Calculations with MACE-MPA-0 in MACE provided the mean nearest-neighbour distance and density for the 17 crystals of space group Imma that contain indium in the following table. The column of mean atomic mass derives from the chemical formula rather than from the calculations.

```
crystal	mean nearest-neighbour distance (Å)	density (g/cm³)	mean atomic mass (u)
In2PTe	2.77	5.49	97.1
ScInFeS4	2.41	3.83	49.1
In2TeN	2.46	5.51	92.8
AlInCdO4	2.02	6.02	45.5
In2CdO4	2.15	6.70	58.0
MgGaInO4	2.04	5.41	39.0
InTl	3.46	9.03	159.6
AlInO3	1.96	6.13	38.0
GaInCuO4	2.04	6.18	44.6
GaInCdO4	2.08	6.52	51.6
InCu	2.65	8.14	89.2
InCuSnO4	2.07	6.44	51.6
ScInCdO4	2.17	5.72	48.0
In2CO	2.37	7.70	64.4
InGaZnO4	2.05	6.20	44.8
InSn	3.38	7.09	116.8
LaIn2	3.10	7.13	122.8
```

Where the mean nearest-neighbour distance is larger, the mean atomic mass is in most cases higher too. For ScInFeS4 and In2CdO4, the tendency is reversed. Although ScInFeS4 has the larger mean nearest-neighbour distance (2.41 Å against 2.15 Å), its mean atomic mass of 49.1 u is lower than that of In2CdO4, 58.0 u. Among these crystals, the largest mean nearest-neighbour distance belongs to InTl, at 3.46 Å, and the smallest to AlInO3, at 1.96 Å.